**Table of work function and density of states near the Fermi level for films that contain silicon**

For 11 films that contain silicon, the table gives the work function and density of states near the Fermi level as we calculate them with BLYP, using VASP. The crystal structures come from an earlier relaxation with PBEsol.

```
crystal	crystal structure	film	work function (eV)	DOS within 0.2 eV of the Fermi level (states/eV per atom)
LaMn2Si2(101)	I4/mmm	3.7 Å	4.32	0.897
LaRu2Si2(100)	I4/mmm	8.4 Å	3.88	0.721
V2Ni3Si4(111)	–	9 Å, V at the surface	3.55	0.601
TiSiGe(110)	F222	8.4 Å	3.70	0.569
MoSiGe(110)	I4mm	11.5 Å	3.83	0.550
SnGeSiC(11-20)	R3m	5.6 Å	4.50	0.449
NiSi2(111)	–	9 Å, Si at the surface	4.17	0.369
HfSi2(001)	Cmcm	9.1 Å	4.00	0.357
MgSi(010)	P-1	5.8 Å	2.93	0.308
BaCaSi4(110)	C222_1	13.0 Å	2.43	0.304
SiGeP2(010)	Cm	8.6 Å	4.66	0.247
```

Of all entries, LaMn2Si2(101) shows the highest density of states near the Fermi level (0.897 states/eV per atom) and SiGeP2(010) the lowest density of states near the Fermi level (0.247 states/eV per atom). The work function does not follow the density of states near the Fermi level in any clear way in this set.